In the table, 14 point defects in crystals that contain calcium are given with their maximum shift of a host atom and defect formation energy, which were obtained from PET-OMat-S+D3(BJ) calculations in UPET.

```
crystal      crystal structure                                                                      defect  max. shift of a host atom (Å)  defect formation energy (eV)
CaC2                    I4/mmm                                                 C vacancy, cell of 47 atoms                            0.4                           3.0
CaS                       R-3m  Ca interstitial, +1.2% biaxial strain in the (111) plane, cell of 33 atoms                            0.5                           3.8
ThCa2HfBr12               Pmm2                                  Br vacancy (site 3 of 8), cell of 31 atoms                            0.3                           3.2
Sr4CaCl10                 Immm                           Ca-on-Sr antisite (site 2 of 2), cell of 30 atoms                            0.1                           0.5
CsCaH3        cubic perovskite                                           Li interstitial, cell of 41 atoms                            0.4                           0.3
Ca2Mg4Bi3As               P3m1                                  Mg vacancy (site 1 of 4), cell of 29 atoms                            0.3                           1.7
CaF2                  fluorite                                                 F vacancy, cell of 23 atoms                            0.0                           0.9
CaSeO4                  I4_1/a                                                Se vacancy, cell of 23 atoms                            1.2                           6.2
Ca4ZrHf3S12                 Pm                                  S vacancy (site 7 of 12), cell of 39 atoms                            0.2                           3.7
SrCa3Hg2Sn2              P-4m2                                         Ca-on-Hg antisite, cell of 32 atoms                            0.2                           0.8
CaMg2I6                      –                           I vacancy (next to 3 Mg), sheet, cell of 26 atoms                            0.3                           3.1
Ca2Ge                   I4/mmm  Ge interstitial, +1.5% biaxial strain in the (001) plane, cell of 25 atoms                            0.1                           1.8
CaZnF4                  I4_1/a                                           Cu interstitial, cell of 25 atoms                            0.7                           4.3
CaHfO2F2                   R3m                                                Hf vacancy, cell of 23 atoms                            0.5                          15.6
```

Crystals with a larger maximum shift of a host atom tend to have a higher defect formation energy as well. This does not hold for every pair. The Li interstitial in CsCaH3 has a larger maximum shift of a host atom than the S vacancy in Ca4ZrHf3S12 (0.4 Å against 0.2 Å), but a lower defect formation energy (0.3 eV against 3.7 eV). Of all crystals in the table, the Li interstitial in CsCaH3 has the lowest defect formation energy (0.3 eV) and the Hf vacancy in CaHfO2F2 the highest (15.6 eV).